The following table holds the shear modulus and density of 10 crystals of three elements. Each value was obtained from a SevenNet-l3i5 calculation in SevenNet.

| crystal | structure | shear modulus (GPa) | density (g/cm³) |
|---|---|---|---|
| RbSnF3 | cubic perovskite | 17 | 4.1 |
| GaInSe2 | P2/m | 20 | 5.8 |
| HfGa6W | C2/m | 20 | 10.0 |
| SnPb3Te4 | Pm-3m | 22 | 7.5 |
| Pb2SeS | C2/m | 23 | 7.6 |
| AlGa2P3 | P3m1 | 40 | 3.5 |
| ZrHf3Si8 | Amm2 | 71 | 7.1 |
| Mg3CdO4 | Pm-3m | 75 | 4.7 |
| TiVO4 | Pc | 78 | 4.3 |
| HfTi4N5 | C2/m | 136 | 7.3 |

At 10.0 g/cm³, the density of HfGa6W is the highest in the table. At the other end stands AlGa2P3, with 3.5 g/cm³. In these data, the shear modulus and the density appear unrelated.